For each of 8 films with (10-10) faces, the table records the electron affinity, ionisation energy and minimum direct gap as calculated with r2SCAN+rVV10 in VASP. The geometries were taken from an earlier relaxation with PBE.

```
crystal             crystal structure                    film  electron affinity (eV)  ionisation energy (eV)  minimum direct gap (eV)
SiGe3(10-10)                   P6_3mc        10.4 Å, H-capped                     3.6                     4.6                     1.02
Y2Sc4Al3N9(10-10)                   –   8 Å, Y at the surface                     2.5                     3.2                     0.69
MgS(10-10)                     P6_3mc                  10.5 Å                     3.8                     4.5                     0.72
AlN(10-10)                   P6_3/mmc                  14.3 Å                     2.7                     4.8                     2.14
CdTe(10-10)                  wurtzite                   4.0 Å                     3.5                     5.6                     2.07
Lu2Sc4Al3N9(10-10)                  –  8 Å, Lu at the surface                     2.9                     3.6                     0.72
SiC(10-10)                     P6_3mc        10.7 Å, H-capped                     2.3                     5.2                     2.93
GaN(10-10)                   wurtzite                   8.4 Å                     4.1                     5.9                     1.80
```

A larger minimum direct gap generally goes with a higher ionisation energy in this table, with some exceptions. The tendency does not hold for AlN(10-10) and GaN(10-10). With a minimum direct gap of 2.14 eV, AlN(10-10) exceeds GaN(10-10) (1.80 eV), while its ionisation energy of 4.8 eV is lower than the 5.9 eV of GaN(10-10). The minimum direct gap ranges from 0.69 eV for Y2Sc4Al3N9(10-10) to 2.93 eV for SiC(10-10).